**Calculated elastic constant C44, lattice parameter a, minimum optical phonon frequency and elastic constant C12 of crystals of space group P3m1 that contain phosphorus**

Listed here are 9 crystals of space group P3m1 that contain phosphorus with their elastic constant C44, lattice parameter a, minimum optical phonon frequency and elastic constant C12. The values come from calculations with PBEsol, run in ABINIT 10.8.3.

| crystal | C44 (GPa) | a (Å) | min. optical phonon at Γ (cm⁻¹) | C12 (GPa) |
|---|---|---|---|---|
| B2PN | 167.8 | 2.876 | 266.8 | 90.2 |
| GaBP2 | 65.7 | 3.488 | 114.4 | 51.9 |
| GaInBP3 | 43.7 | 3.727 | 54.7 | 58.7 |
| GaBSbP | 47.5 | 3.740 | 73.5 | 48.4 |
| Al2BAs2P | 44.6 | 3.745 | 76.9 | 47.9 |
| Ga6SbP5 | 36.2 | 3.912 | 35.6 | 50.0 |
| Al3AsP2 | 38.3 | 3.919 | 72.2 | 53.0 |
| Al6SbP5 | 32.0 | 3.934 | 41.5 | 54.5 |
| In6SbP5 | 22.9 | 4.221 | 26.0 | 45.7 |

A higher minimum optical phonon frequency goes, on the whole, with a higher elastic constant C44. Compared with GaBSbP, Al2BAs2P has a higher minimum optical phonon frequency, 76.9 cm⁻¹ against 73.5 cm⁻¹. Even so, its elastic constant C44 of 44.6 GPa is lower than that of GaBSbP, 47.5 GPa. Down one group of the periodic table, with only one element changed, the elastic constant C44 does not change in one direction: Al6SbP5 32.0 GPa, Ga6SbP5 36.2 GPa, In6SbP5 22.9 GPa. A mean elastic constant C44 of 73.9 GPa holds for the 5 crystals that contain boron. For the remaining crystals it is 32.4 GPa. The elastic constant C44 ranges from 22.9 GPa for In6SbP5 to 167.8 GPa for B2PN.